**Maximum zone-centre phonon frequency without LO shift, mean nearest-neighbour distance and minimum optical phonon frequency, computed for crystals that contain boron**

The table lists maximum zone-centre phonon frequency without LO shift, mean nearest-neighbour distance and minimum optical phonon frequency for 16 crystals that contain boron. All values were calculated at the PET-OMat-S level with UPET 0.3.1.

```
crystal           max. phonon at Γ, no LO shift (cm⁻¹)  mean nearest-neighbour distance (Å)  min. optical phonon at Γ (cm⁻¹)
Hf6AlBSb (P-6)                                  498.51                                 2.73                            85.48
Ga2InBSb4 (Pmm2)                                449.94                                 2.60                            38.75
GaIn2BSb4 (R3m)                                 503.24                                 2.60                            31.40
AlBSb2 (P3m1)                                   512.04                                 2.41                            63.24
Pt4BC (I4/mmm)                                  271.82                                 2.34                          -310.39
Al5BP6 (Cm)                                     602.70                                 2.21                           114.29
BSbP2 (P-4m2)                                   713.64                                 2.20                            26.75
InBAsP (R3m)                                    692.04                                 2.16                            77.40
Zr2NbMoB8 (Pmmm)                                772.10                                 2.03                           128.82
HfAlB4 (Pmmm)                                   941.39                                 1.98                           134.24
Fe2CoPtB4 (Pm)                                  688.58                                 1.98                           126.17
CrAl2B2 (Imm2)                                  940.96                                 1.96                           130.82
CrB2 (P6/mmm)                                   903.12                                 1.91                           398.46
VMoB4 (P-6m2)                                   950.56                                 1.91                           131.96
Al2In2BN5 (R3m)                                1093.60                                 1.84                          -129.52
B4PN3 (P3m1)                                   1104.81                                 1.62                           215.73
```

Of all entries, Hf6AlBSb has the largest mean nearest-neighbour distance, at 2.73 Å, and B4PN3 the smallest, at 1.62 Å. The data show a general tendency for mean nearest-neighbour distance to fall as maximum zone-centre phonon frequency without LO shift rises. One exception: maximum zone-centre phonon frequency without LO shift is 503.24 cm⁻¹ for GaIn2BSb4 and 271.82 cm⁻¹ for Pt4BC, while mean nearest-neighbour distance is 2.60 Å for GaIn2BSb4 and 2.34 Å for Pt4BC, so the mean nearest-neighbour distance of GaIn2BSb4 is larger despite its higher maximum zone-centre phonon frequency without LO shift. Where the phonon table shows a negative frequency, the frequency is imaginary, and the structure is not stable in this form.